## Crystals of three elements and their band gaps

The following table contains calculated values: the band gaps of 11 crystals of three elements, obtained with LDA in GPAW 26.7.0. Structural relaxation was carried out beforehand, with r2SCAN. The column with the mean atomic mass requires no calculation, since it is determined by the formula alone.

| crystal | structure | mean atomic mass (u) | band gap (eV) |
|---|---|---|---|
| Pb8Se5S3 | Pmm2 | 134.3 | 0.19 |
| PbTiO3 | Imma | 60.6 | 1.51 |
| Nb2Ni5Pd5 | Pmmm | 84.3 | 0.00 |
| TlAuSe2 | I-4m2 | 139.8 | 0.00 |
| B2PN | Pmc2_1 | 16.7 | 0.93 |
| Sr2ZnN2 | I4/mmm | 53.7 | 0.72 |
| Nb2NiPt | Pmm2 | 109.9 | 0.00 |
| Na2GeS3 | Cmc2_1 | 35.8 | 2.15 |
| ZnHg3S4 | P-43m | 99.4 | 0.00 |
| WPb2O5 | C2/m | 84.8 | 2.84 |
| GaPO4 | P3_121 | 27.4 | 4.57 |

In general, a larger band gap goes together with a lower mean atomic mass. Not every pair follows this pattern. For WPb2O5 the band gap is 2.84 eV and for B2PN it is 0.93 eV, so WPb2O5 has the larger band gap, yet the mean atomic mass of WPb2O5, 84.8 u, is higher than the 16.7 u of B2PN.